**Films that contain platinum compared by work function, surface energy and density of states near the Fermi level**

This memo covers 13 films that contain platinum. Their work function, surface energy and density of states near the Fermi level come from PBE calculations run in SIESTA 5.4.2 and are given in the table that follows.

<table>
<tr><th>crystal</th><th>crystal structure</th><th>film</th><th>work function (eV)</th><th>surface energy (J/m²)</th><th>DOS within 0.2 eV of the Fermi level (states/eV per atom)</th></tr>
<tr><td>Mg2PdPt(010)</td><td>C2/m</td><td>7.5 Å</td><td>3.26</td><td>1.22</td><td>0.378</td></tr>
<tr><td>Al2Pt(110)</td><td>antifluorite</td><td>8.4 Å</td><td>4.28</td><td>1.41</td><td>0.393</td></tr>
<tr><td>Pt2SiGe(100)</td><td>Pmn2_1</td><td>5.5 Å</td><td>4.62</td><td>1.37</td><td>0.448</td></tr>
<tr><td>PtTe2(10-10)</td><td>CdI2 type</td><td>10.5 Å</td><td>4.85</td><td>0.54</td><td>0.486</td></tr>
<tr><td>PtGe2(010)</td><td>Pnnm</td><td>9.4 Å</td><td>4.49</td><td>1.14</td><td>0.550</td></tr>
<tr><td>NiPtSi2(010)</td><td>Pmc2_1</td><td>5.9 Å</td><td>4.55</td><td>2.08</td><td>0.635</td></tr>
<tr><td>TiPtSi2(010)</td><td>Pmc2_1</td><td>4.7 Å</td><td>4.65</td><td>1.35</td><td>0.747</td></tr>
<tr><td>Fe2PdPt(110)</td><td>P4/mmm</td><td>7.7 Å</td><td>4.42</td><td>2.16</td><td>0.957</td></tr>
<tr><td>Zr2NiPt(010)</td><td>P2_1/m</td><td>6.3 Å</td><td>3.30</td><td>2.04</td><td>1.010</td></tr>
<tr><td>Fe3Pt(111)</td><td>Cu3Au type</td><td>4.3 Å</td><td>4.66</td><td>2.12</td><td>1.134</td></tr>
<tr><td>Pt2Ir(001)</td><td>Immm</td><td>12.5 Å</td><td>5.18</td><td>2.22</td><td>1.852</td></tr>
<tr><td>Ni4Pt3(100)</td><td>C2/m</td><td>5.3 Å</td><td>5.05</td><td>2.32</td><td>1.869</td></tr>
<tr><td>PdPt(100)</td><td>C2/m</td><td>4.6 Å</td><td>5.43</td><td>1.64</td><td>2.224</td></tr>
</table>

The table shows a positive tendency between surface energy and density of states near the Fermi level. A higher surface energy mostly comes with a higher density of states near the Fermi level. When Fe2PdPt(110) and PdPt(100) are compared, the tendency is reversed: Fe2PdPt(110) has the higher surface energy, 2.16 J/m² against 1.64 J/m², yet its density of states near the Fermi level is lower, 0.957 states/eV per atom against 2.224 states/eV per atom. The density of states near the Fermi level spans a range from 0.378 states/eV per atom for Mg2PdPt(010) up to 2.224 states/eV per atom for PdPt(100).